# Crystals of space group Pm: band gaps

Calculated with PBEsol in PySCF 2.15.1, the band gaps of 13 crystals of space group Pm are set out below. The mean atomic mass requires no calculation, being determined by the formula. With PBEsol, calculated band gaps tend to fall below the measured values.

| crystal | mean atomic mass (u) | band gap (eV) |
|---|---|---|
| K2IClO6 | 33.7 | 3.61 |
| AlGaAsP | 50.7 | 1.05 |
| Zn3CdS4 | 54.6 | 1.62 |
| LaScBr4Cl2 | 71.8 | 2.26 |
| NbSi2Sn2PbC2 | 77.2 | 0.00 |
| LaBr2Cl | 83.5 | 3.68 |
| Pd3PtSi2Ge2 | 89.5 | 0.00 |
| Ge5SnTe6 | 104.0 | 0.21 |
| In4Ag3Sb | 113.1 | 0.00 |
| In4Ag3Bi | 124.0 | 0.00 |
| Pb4SeS3 | 125.5 | 0.15 |
| Pt4SiGe3 | 128.3 | 0.00 |
| Hg2BiSbAs2 | 147.0 | 0.00 |

There is a general tendency for a larger band gap to be accompanied by a lower mean atomic mass. The tendency does not hold for LaBr2Cl and AlGaAsP. Here the crystal with the larger band gap, LaBr2Cl (3.68 eV against 1.05 eV), has the higher mean atomic mass (83.5 u against 50.7 u).